The table lists the elastic constant C13, bulk modulus, density and volume per atom of 7 crystals that contain oxygen, calculated with PBEsol+U in SIESTA.

```
crystal,C13 (GPa),bulk modulus (GPa),density (g/cm³),volume per atom (Å³)
NiO (R-3m),163.23,225.73,6.8,9.1
ZrGeO4 (I-4m2),130.18,171.17,5.0,12.7
GaInCu2O4 (P-3m1),102.14,139.67,6.2,12.5
Li2MoSnO6 (R-3),97.84,135.20,5.0,10.7
GaIn2Cu3O6 (P-3m1),102.80,134.23,6.3,13.0
ScIn2Cu3O6 (P-3m1),100.06,132.64,5.8,13.5
SnO (rock salt),92.41,106.65,6.9,16.2
```

- A higher elastic constant C13 mostly goes with a higher bulk modulus in these crystals.
- An exception is GaIn2Cu3O6: its elastic constant C13 is higher than that of GaInCu2O4 (102.80 GPa against 102.14 GPa), yet its bulk modulus is lower (134.23 GPa against 139.67 GPa).
- Extremes of elastic constant C13: maximum 163.23 GPa (NiO), minimum 92.41 GPa (SnO).